Below are 14 crystals of three elements with their volume per atom, formation energy and density of states near the Fermi level. All values were calculated with PBEsol using VASP.

| crystal | structure | volume per atom (Å³) | formation energy (eV/atom) | DOS within 0.2 eV of the Fermi level (states/eV per atom) |
|---|---|---|---|---|
| P2TeSe | R-3m | 20.3 | 0.21 | 0.5 |
| Zn5CdSb4 | P-42m | 25.3 | 0.18 | 0.2 |
| Cu4SnAs | P4mm | 14.7 | 0.01 | 0.3 |
| DyFeCo4 | P-6m2 | 13.1 | -0.10 | 2.1 |
| Fe2Pd3Pt3 | P4mm | 14.2 | -0.13 | 1.1 |
| ThAl4C4 | I4/m | 12.4 | -0.23 | 0.1 |
| InPt4Sb | C2/m | 19.1 | -0.25 | 0.4 |
| Zr6In2Ni | P-62m | 20.9 | -0.30 | 1.3 |
| LaZnNi | P-62m | 19.0 | -0.37 | 0.7 |
| InCuO | Cmme | 17.0 | -0.47 | 0.1 |
| LaGaRu | P4/nmm | 22.1 | -0.51 | 0.5 |
| Al3CuPt4 | P3m1 | 14.5 | -0.56 | 0.4 |
| Nb4P3C | Pmmm | 14.8 | -0.59 | 0.6 |
| TaSeO | Pmn2_1 | 16.6 | -1.43 | 0.6 |

In this table the formation energy and the density of states near the Fermi level show no clear relation.